## Table of volume per atom and density for crystals with the wurtzite structure

For 9 crystals with the wurtzite structure, the table gives the volume per atom and density as calculated with revPBE+D4 in VASP 6.6.1. Mean atomic masses are given by the formula of each crystal and are not calculated results.

```
crystal  volume per atom (Å³)  mean atomic mass (u)  density (g/cm³)
ZnS                      19.3                 48.72              4.2
AlN                      10.2                 20.49              3.3
BN                        5.8                 12.41              3.5
SiC                      10.2                 20.05              3.3
CdS                      25.1                 72.23              4.8
GaP                      19.8                 50.35              4.2
GaN                      11.2                 41.87              6.2
ZnO                      12.1                 40.69              5.6
BP                       11.1                 20.89              3.1
```

Of the crystals in the table, CdS has the largest volume per atom, 25.1 Å³, and BN the smallest volume per atom, 5.8 Å³. In most cases, where the mean atomic mass is higher, the volume per atom is larger too. Compare GaN and ZnO: the first has the higher mean atomic mass, 41.87 u against 40.69 u, but its volume per atom is smaller, 11.2 Å³ against 12.1 Å³. The series BN 5.8 Å³, AlN 10.2 Å³, GaN 11.2 Å³ replaces one element by the next one down its group, and each replacement raises the volume per atom. Among the crystals, 3 contain nitrogen. Their volumes per atom average 9.1 Å³, those of the others 16.3 Å³.